Values of effective hole mass and minimum direct gap for crystals that contain tungsten

Each of the 12 crystals that contain tungsten below is given with its effective hole mass and minimum direct gap. These were calculated with GLLB-SC in GPAW. The structures were relaxed with PBE+D3(BJ) before these calculations.

| crystal | structure | hole mass (mₑ) | minimum direct gap (eV) |
|---|---|---|---|
| WS2 | P6_3/mmc | 0.7 | 2.18 |
| WSeS | P6_3mc | 0.7 | 2.05 |
| W4TeS7 | Cm | 0.8 | 1.90 |
| WMo3S8 | P-6m2 | 0.7 | 1.89 |
| WMo3S8 | Imm2 | 0.7 | 1.87 |
| W2SeS3 | P3m1 | 0.7 | 1.78 |
| W2Mo2TeSe7 | P3m1 | 1.5 | 1.58 |
| WMoSe4 | Pmma | 1.0 | 1.44 |
| WMoTeSe3 | Pmc2_1 | 1.0 | 1.39 |
| W3MoTe2Se6 | P3m1 | 1.0 | 1.39 |
| WMoTe4 | Cm | 1.5 | 1.33 |
| W3MoTe2Se6 | Pm | 1.0 | 1.31 |

Crystals with a larger minimum direct gap mostly have a smaller effective hole mass. One exception is W4TeS7 against W2SeS3. W4TeS7 has the larger minimum direct gap (1.90 eV against 1.78 eV), but its effective hole mass is larger: 0.8 mₑ against 0.7 mₑ. The 6 crystals that contain sulfur have a mean minimum direct gap of 1.95 eV. The rest average 1.41 eV.